For 9 films with (11-20) faces that contain copper, we collect here the mean nearest-neighbour distance and surface energy as obtained from EAM calculations carried out in LAMMPS.

\begin{tabular}{lrrrr}
\hline
crystal & crystal structure & film & mean nearest-neighbour distance (Å) & surface energy (J/m²) \\
\hline
AlCuAg2(11-20) & P3m1 & 7.1 Å & 2.6628 & 1.21 \\
TiAlCu(11-20) & P3m1 & 4.2 Å & 2.6528 & 1.47 \\
Al2CuAg(11-20) & P-6m2 & 8.5 Å & 2.6513 & 1.25 \\
Cu4Ag3Pt(11-20) & R3m & 4.1 Å & 2.5756 & 1.59 \\
Al3Cu4(11-20) & R-3m & 4.0 Å & 2.5230 & 1.27 \\
Cu2Au(11-20) & CdI2 type & 5.4 Å & 2.5154 & 1.61 \\
CoCu2(11-20) & CdI2 type & 6.2 Å & 2.4848 & 1.90 \\
TaCo2Cu(11-20) & P3m1 & 4.0 Å & 2.4808 & 2.04 \\
CoNiCu(11-20) & P3m1 & 4.9 Å & 2.4655 & 2.00 \\
\hline
\end{tabular}

A larger mean nearest-neighbour distance generally goes along with a lower surface energy in this set. Among the departures from this tendency is TiAlCu(11-20). Its mean nearest-neighbour distance of 2.6528 Å exceeds the 2.6513 Å of Al2CuAg(11-20), whereas its surface energy (1.47 J/m²) is higher than the 1.25 J/m² found for Al2CuAg(11-20). Of all entries, TaCo2Cu(11-20) shows the highest surface energy and AlCuAg2(11-20) the lowest.